### Calculated volume per atom and density of crystals that contain scandium

Using VASP with LDA, we calculated the volume per atom and density of 10 crystals that contain scandium. Here are the numbers.

| crystal | structure | volume per atom (Å³) | density (g/cm³) |
|---|---|---|---|
| Na3ScF6 | Fm-3m | 13.4 | 2.8 |
| ScAl | R-3m | 19.6 | 3.0 |
| Sc3Al | Cu3Au type | 20.1 | 3.3 |
| ScS | rock salt | 16.6 | 3.8 |
| MgSc2Se4 | spinel | 23.6 | 4.3 |
| BaScO3 | cubic perovskite | 13.9 | 5.5 |
| ScCu | CsCl type | 15.9 | 5.7 |
| Ba2ScNbO6 | Fm-3m | 13.5 | 6.3 |
| ScAg | CsCl type | 18.7 | 6.8 |
| ScTaN | P-3m1 | 13.5 | 9.9 |

The highest density in the table belongs to ScTaN (9.9 g/cm³), and the lowest to Na3ScF6 (2.8 g/cm³). We see no clear link between the density and the volume per atom for these crystals. The density of a crystal equals its mean atomic mass divided by its volume per atom, and a factor of 1.6605 converts u per Å³ into g/cm³.